The table listed the minimum direct gap and effective electron mass of 7 crystals of three elements, calculated with PBEsol in CP2K 2026.2. The crystal structures had been relaxed beforehand with HSE06.

```json
[
  {"crystal": "Ca2Ge3O8", "structure": "C2/m", "minimum direct gap (eV)": 3.4, "electron mass (mₑ)": 0.4},
  {"crystal": "SrCaO2", "structure": "P-3m1", "minimum direct gap (eV)": 3.3, "electron mass (mₑ)": 0.7},
  {"crystal": "Ba2Sn3O8", "structure": "C2/m", "minimum direct gap (eV)": 2.6, "electron mass (mₑ)": 0.3},
  {"crystal": "Ba3MoO6", "structure": "C2/m", "minimum direct gap (eV)": 2.4, "electron mass (mₑ)": 0.7},
  {"crystal": "Ba2Cu2O3", "structure": "C2/m", "minimum direct gap (eV)": 2.0, "electron mass (mₑ)": 0.8},
  {"crystal": "MgZn2P2", "structure": "P-3m1", "minimum direct gap (eV)": 1.1, "electron mass (mₑ)": 0.2},
  {"crystal": "SrPbO2", "structure": "P-3m1", "minimum direct gap (eV)": 0.7, "electron mass (mₑ)": 0.4}
]
```

No crystal in the table exceeded Ba2Cu2O3 in effective electron mass, which came to 0.8 mₑ, and none fell below MgZn2P2, at 0.2 mₑ. In these data, the effective electron mass did not follow the minimum direct gap in any recognisable way.